**Formation energy, density and volume per atom across crystals of space group Fmmm**

Listed here are 14 crystals of space group Fmmm, each with its formation energy, density and volume per atom as calculated in VASP 6.6.1 at the PBEsol level.

```
crystal      formation energy (eV/atom)  density (g/cm³)  volume per atom (Å³)
Ag2Mo5                            0.279             10.5                  15.7
CuGe2                             0.105              7.4                  15.6
TiW6                             -0.028             17.4                  15.7
NbW6                             -0.031             17.8                  15.9
Mn2Fe3Pd7                        -0.048             10.3                  13.8
TaW4                             -0.051             19.0                  16.0
Nb2W3                            -0.058             15.0                  16.3
Nb2Re                            -0.137             12.6                  16.4
TiTa2Al9                         -0.357              5.8                  15.6
W2MoSi6                          -0.501              8.7                  13.4
HfTi3Si2Ge2                      -0.538              7.0                  15.6
HfTi7Si8                         -0.605              5.3                  14.5
Sr3CaAs2H2                       -0.869              3.8                  24.5
YSc2AlN4                         -1.676              4.8                  11.4
```

The highest formation energy in the table belongs to Ag2Mo5 (0.279 eV/atom), and the lowest to YSc2AlN4 (-1.676 eV/atom). The formation energy and the density broadly move together here, with a higher formation energy typically paired with a higher density. The tendency does not hold for Ag2Mo5 and TaW4. Although the formation energy of Ag2Mo5 is higher (0.279 eV/atom against -0.051 eV/atom), its density is lower than that of TaW4 (10.5 g/cm³ against 19.0 g/cm³). A further exception is found in CuGe2 and Nb2W3, where CuGe2 has the higher formation energy of the two (0.105 eV/atom versus -0.058 eV/atom) while its density (7.4 g/cm³) is lower than that of Nb2W3 (15.0 g/cm³).